## Crystals of space group P-3m1 that contain oxygen: band gap, volume per atom and density

The table below lists the band gap, volume per atom and density of 8 crystals of space group P-3m1 that contain oxygen, which we calculate with PBE in the unnamed code. We take the mean atomic mass from the formula, not from the calculations.

```json
[
  {"crystal": "Li2GaInO4", "band gap (eV)": 2.048, "mean atomic mass (u)": 33, "volume per atom (Å³)": 12.53, "density (g/cm³)": 4.346},
  {"crystal": "Zr2GeO6", "band gap (eV)": 2.038, "mean atomic mass (u)": 39, "volume per atom (Å³)": 10.61, "density (g/cm³)": 6.102},
  {"crystal": "Zr2TiO6", "band gap (eV)": 1.918, "mean atomic mass (u)": 36, "volume per atom (Å³)": 10.59, "density (g/cm³)": 5.686},
  {"crystal": "BaSr2Ti3O9", "band gap (eV)": 1.814, "mean atomic mass (u)": 40, "volume per atom (Å³)": 12.47, "density (g/cm³)": 5.330},
  {"crystal": "Ba2SrTi3O9", "band gap (eV)": 1.795, "mean atomic mass (u)": 43, "volume per atom (Å³)": 12.73, "density (g/cm³)": 5.652},
  {"crystal": "Ba3Nb2MnO9", "band gap (eV)": 0.551, "mean atomic mass (u)": 53, "volume per atom (Å³)": 14.27, "density (g/cm³)": 6.182},
  {"crystal": "BaSr2Pb3O9", "band gap (eV)": 0.000, "mean atomic mass (u)": 72, "volume per atom (Å³)": 16.06, "density (g/cm³)": 7.434},
  {"crystal": "Ba3ZrRu2O9", "band gap (eV)": 0.000, "mean atomic mass (u)": 57, "volume per atom (Å³)": 13.70, "density (g/cm³)": 6.862}
]
```

A mean band gap of 0.832 eV holds for the 5 crystals that contain barium, against 2.001 eV for the remaining ones. Most crystals that have a higher mean atomic mass show a smaller band gap. One departure is seen for Zr2GeO6, whose mean atomic mass of 39 u is higher than the 36 u of Zr2TiO6, while its band gap of 2.038 eV is larger than the 1.918 eV of Zr2TiO6.

PBE usually gives band gaps that are smaller than the measured values.